# Table of volume per atom, density and Fermi velocity for crystals of space group P4/mmm

Calculations with rSCAN in VASP supplied the volume per atom, density and Fermi velocity of the 14 crystals of space group P4/mmm shown in the table. The mean atomic mass is given by the composition alone and requires no calculation of the crystal.

```
crystal  volume per atom (Å³)  mean atomic mass (u)  density (g/cm³)  mean Fermi velocity (×10⁵ m/s)
FePt                   13.884                   125            15.01                           5.313
InAu                   20.687                   156            12.51                          11.833
TaNbRu2                15.852                   119            12.47                           4.222
Cr3Re                  12.203                    86            11.64                           3.788
TaNbMo2                16.627                   116            11.63                           7.425
TaNbNi2                14.009                    98            11.59                           3.972
NiRu                   12.043                    80            11.01                           4.099
TaNbC2                 11.243                    74            11.00                           8.856
V3Re                   13.456                    85            10.46                           3.959
ZrTaC2                 11.942                    74            10.30                           7.949
NbNi2Rh                12.869                    78            10.10                           2.527
NiCu                   10.866                    61             9.34                           3.296
AlCu3                  12.112                    54             7.46                          10.572
Al2CoNi                11.535                    43             6.18                           4.114
```

Across the table, the Fermi velocity and the density vary without a recognizable connection. Although their Fermi velocity is almost equal (4.099 ×10⁵ m/s for NiRu, 4.114 ×10⁵ m/s for Al2CoNi), the two crystals differ markedly in density, with 11.01 g/cm³ and 6.18 g/cm³. The mean Fermi velocity is 3.602 ×10⁵ m/s for the 5 crystals that contain nickel and 7.102 ×10⁵ m/s for all other crystals in the table.